**Computed values of Debye temperature and lattice parameter a for crystals of the Cu3Au type**

This entry records calculated Debye temperature and lattice parameter a for 15 crystals of the Cu3Au type. All values were obtained with PBE as implemented in GPAW.

| crystal | elastic Debye temperature (K) | a (Å) |
|---|---|---|
| PdRu3 | 496.73 | 3.83 |
| ZrIr3 | 389.85 | 3.97 |
| VPd3 | 385.21 | 3.90 |
| AgRh3 | 359.06 | 3.91 |
| ScIr3 | 356.43 | 3.94 |
| CoPd3 | 335.94 | 3.87 |
| Pd3Rh | 324.03 | 3.92 |
| MnPt3 | 302.81 | 3.93 |
| Pd3Ge | 298.76 | 3.93 |
| Ti3Ag | 281.66 | 4.09 |
| MgAg3 | 235.72 | 4.16 |
| ZnAg3 | 219.59 | 4.09 |
| Mg3Bi | 192.75 | 4.61 |
| NaPb3 | 123.20 | 4.94 |
| InCd3 | 84.94 | 4.55 |

The highest Debye temperature in the table belongs to PdRu3, at 496.73 K. The lowest belongs to InCd3, at 84.94 K. On the whole, the Debye temperature is lower where the lattice parameter a is larger, though the tendency is not strict. Comparing ZrIr3 with CoPd3 gives a counterexample. The lattice parameter a is larger for ZrIr3 (3.97 Å against 3.87 Å), while the Debye temperature is higher (389.85 K against 335.94 K).